**Calculated maximum atomic spin moment and maximum gap near the Fermi level of point defects in crystals that contain yttrium**

In the table below are the maximum atomic spin moment and maximum gap near the Fermi level of 20 point defects in crystals that contain yttrium. These values were not taken from elsewhere but calculated by us with PBEsol in Quantum ESPRESSO.

| crystal | crystal structure | defect | max. spin moment of an atom (μB) | max. gap near the Fermi level (eV) |
|---|---|---|---|---|
| LaYO3 | P3m1 | 16.7% Zr | 0.1 | 3.219 |
| YAsO4 | I4_1/amd | As interstitial, cell of 37 atoms | 0.1 | 0.963 |
| Y2Si2O7 | P2_1/m | Al-doped, cell of 44 atoms | 0.1 | 5.188 |
| YScIn2N4 | R3m | Ba-doped, cell of 32 atoms | 0.1 | 0.789 |
| YScGa4N6 | Cm | 8.33% Zn | 0.1 | 2.469 |
| YAl2GaN4 | P-42m | Pb-doped, cell of 32 atoms | 0.1 | 0.842 |
| YVO4 | I4_1/amd | Ti-doped, cell of 36 atoms | 0.1 | 2.884 |
| Y2TaNbO8 | P1 | P-doped, cell of 24 atoms | 0.2 | 0.970 |
| La2YScO6 | Amm2 | Sc interstitial, cell of 31 atoms | 0.3 | 2.835 |
| YPO4 | I4_1/amd | Y vacancy, cell of 35 atoms | 0.3 | 5.772 |
| LaYNb2O8 | C2 | Nb vacancy (site 1 of 2), cell of 23 atoms | 0.3 | 2.626 |
| LaYP2O8 | I-4m2 | P vacancy (site 1 of 2), cell of 35 atoms | 0.3 | 2.689 |
| YScSiO5 | C2 | middle pair of F dopants, cell of 32 atoms | 0.3 | 4.069 |
| LaYAl2O6 | R32 | Al vacancy, cell of 39 atoms | 0.3 | 4.484 |
| YAl3O6 | R3 | Y vacancy, cell of 39 atoms | 0.4 | 4.724 |
| Y2GaN3 | P3m1 | C-doped, cell of 24 atoms | 0.4 | 0.525 |
| YTaO4 | P2_1 | N-doped, cell of 24 atoms | 0.5 | 2.190 |
| YClO | P4/nmm | S-doped, −1.5% biaxial strain in the (001) plane, cell of 24 atoms | 0.6 | 3.780 |
| Cs2YAgBr6 | Fm-3m | H interstitial, cell of 31 atoms | 0.7 | 2.078 |
| YScTa2O8 | P2 | Ta vacancy (site 2 of 2), cell of 23 atoms | 1.1 | 2.846 |

The maximum gap near the Fermi level ranges from 0.525 eV for C-doped Y2GaN3 up to 5.772 eV for the Y vacancy in YPO4. Knowing the maximum gap near the Fermi level of a crystal in this table tells us little about its maximum atomic spin moment. Although the maximum gap near the Fermi level of Ti-doped YVO4 (2.884 eV) is very close to that of the Ta vacancy in YScTa2O8 (2.846 eV), the two differ clearly in maximum atomic spin moment, with 0.1 μB against 1.1 μB.